Consider the following 18 crystals of space group P-3m1 that contain silver. Their shear modulus, density and elastic constant C44 were calculated using UPET 0.3.1 at the PET-OMat-S level, and the results are given in the table.

```
crystal,shear modulus (GPa),density (g/cm³),C44 (GPa)
SrAg2S2,22,5.388,18
AgPtSn2,19,9.901,27
NiCu2Ag,46,9.283,37
CeAg2As2,32,7.543,23
Cs4AgRhC4,9,4.303,2
Al5CoAg2,28,5.439,22
Ga3Ag2,8,7.272,6
CrAgTe2,15,7.162,12
Al6Co3Ni2Ag,56,6.199,52
Ag2Au3Pd4Sn3,12,12.140,14
Cs2CrAgCl6,4,3.386,1
Co6Ag,68,9.190,49
LiAg2,19,7.299,16
CuAgSb2,17,7.772,20
AlCu2Ag,34,7.625,32
Al6Co3AgIr2,56,8.728,50
NiAgSb2,28,8.149,31
CoAgSn2,26,8.260,33
```

Crystals with a higher elastic constant C44 tend, on the whole, to have a higher shear modulus as well. This does not hold for every pair. Although the elastic constant C44 of CoAgSn2 (33 GPa) is higher than that of CeAg2As2 (23 GPa), the shear modulus of CoAgSn2 is lower: 26 GPa against 32 GPa. Comparing AgPtSn2 with Al5CoAg2 gives another exception. Although AgPtSn2 has the higher elastic constant C44, at 27 GPa against 22 GPa, its shear modulus of 19 GPa is lower than the 28 GPa found for Al5CoAg2. Taking the 5 crystals that contain cobalt on their own, we find a mean elastic constant C44 of 41 GPa. For the remainder the mean is 18 GPa. No crystal in the table exceeds the elastic constant C44 of Al6Co3Ni2Ag, which is 52 GPa, and none falls below that of Cs2CrAgCl6, which is 1 GPa.